Mean nearest-neighbour distance and surface energy for a set of films with (110) faces

This table collects calculated mean nearest-neighbour distance and surface energy for 9 films with (110) faces. The calculations were carried out in UPET 0.3.1 with PET-OMat-S.

| crystal | crystal structure | film | mean nearest-neighbour distance (Å) | surface energy (J/m²) |
|---|---|---|---|---|
| ZnTe(110) | zinc blende | 6.6 Å | 2.63 | 0.3 |
| Mn2ZnAl(110) | P4/mmm | 3.8 Å | 2.63 | 1.6 |
| Mo(110) | bcc | 4.4 Å | 2.56 | 2.6 |
| MnNi2Sn(110) | Heusler | 6.3 Å | 2.54 | 1.3 |
| VNi2(110) | Immm | 6.1 Å | 2.46 | 2.4 |
| Ta2Nb3CN4(110) | I4/mmm | 4.4 Å | 2.16 | 1.1 |
| CoNi3B2(110) | Fmm2 | 5.4 Å | 2.03 | 2.4 |
| GeO2(110) | rutile | 12.5 Å | 1.87 | 0.8 |
| LaC2(110) | I4/mmm | 8.4 Å | 1.75 | 0.5 |

The surface energy and the mean nearest-neighbour distance do not appear to be related in any obvious way here.